## The band gap and volume per atom of crystals that contain germanium

Here we compare 10 crystals that contain germanium by their band gap and volume per atom. The values are not measured but calculated, with r2SCAN+rVV10 in the unnamed plane-wave code. The mean atomic mass follows from the formula of each crystal and is not among the calculated results.

\begin{tabular}{lrrrr}
\hline
crystal & structure & mean atomic mass (u) & band gap (eV) & volume per atom (Å³) \\
\hline
GeBi2Te2S2 & I-4m2 & 115.70 & 0.00 & 29.411 \\
InGe & zinc blende & 93.72 & 0.00 & 28.620 \\
Ge2Te & P2\_1/m & 90.95 & 0.00 & 27.737 \\
Cd2Ge2AsP3 & C2 & 67.24 & 1.00 & 22.856 \\
Si3Ge & R3m & 39.22 & 0.68 & 20.601 \\
SiGePb2N4 & P3m1 & 71.39 & 1.20 & 15.806 \\
TiRuGe & P-62m & 73.86 & 0.00 & 14.809 \\
NiPtGe & P4/nmm & 108.80 & 0.00 & 13.430 \\
GeSn2N4 & I-42d & 52.30 & 1.02 & 13.240 \\
Mg4SiGeSn2O12 & R3 & 31.37 & 3.70 & 9.953 \\
\hline
\end{tabular}

- By and large, the band gap falls as the mean atomic mass rises in this table, so that a higher mean atomic mass usually means a smaller band gap.
- Compare SiGePb2N4 with Si3Ge. The mean atomic mass of SiGePb2N4 is 71.39 u, that of Si3Ge 39.22 u, and yet the band gap of SiGePb2N4 (1.20 eV) is larger than that of Si3Ge (0.68 eV).
- If we separate the 3 crystals that contain silicon from the rest, we find a mean band gap of 1.86 eV for them and of 0.29 eV for the others.